**Mean nearest-neighbour distance and density of states near the Fermi level in crystals that contain barium**

Here we collect the mean nearest-neighbour distance and density of states near the Fermi level of 8 crystals that contain barium. The values come from calculations with PBE, run in VASP 6.6.1.

| crystal | mean nearest-neighbour distance (Å) | DOS within 0.2 eV of the Fermi level (states/eV per atom) |
|---|---|---|
| BaCuO2 (Cmcm) | 2.087 | 0.18 |
| BaLuAl4Ge4 (P2/m) | 2.656 | 0.23 |
| BaAl2SnO6 (P4/mmm) | 2.032 | 0.24 |
| BaSrTi2Se6 (P4/mmm) | 2.729 | 0.37 |
| BaSrTiRuO6 (P4mm) | 2.137 | 0.39 |
| BaMg2Al2 (Cm) | 2.941 | 0.53 |
| BaLaBi2Sb2 (Cm) | 3.201 | 0.63 |
| BaCu (CsCl type) | 3.444 | 0.97 |

The density of states near the Fermi level tends to follow the mean nearest-neighbour distance. When the mean nearest-neighbour distance is larger, the density of states near the Fermi level is mostly higher. BaCuO2 and BaAl2SnO6 go against this trend. BaCuO2 has the larger mean nearest-neighbour distance of the two, 2.087 Å against 2.032 Å. Yet its density of states near the Fermi level is lower: 0.18 states/eV per atom against 0.24 states/eV per atom. The mean nearest-neighbour distance ranges from 2.032 Å for BaAl2SnO6 to 3.444 Å for BaCu.